We run SIESTA 5.4.2 with PBEsol on 6 crystals that contain zirconium and report their calculated elastic constant C44 and Debye temperature in the table.

| crystal | C44 (GPa) | elastic Debye temperature (K) |
|---|---|---|
| ZrAlAu (half-Heusler) | 67.0 | 318 |
| Ba2ZrTaO6 (P4/mmm) | 82.0 | 498 |
| Zr2NbO6 (P-3m1) | 136.8 | 590 |
| ZrC (rock salt) | 158.2 | 711 |
| ZrPtSi (half-Heusler) | 81.2 | 342 |
| Ba2ZrHfO6 (P4/mmm) | 91.5 | 510 |

The order by elastic constant C44 matches the order by Debye temperature without exception. The elastic constant C44 reaches its maximum for ZrC (158.2 GPa) and its minimum for ZrAlAu (67.0 GPa).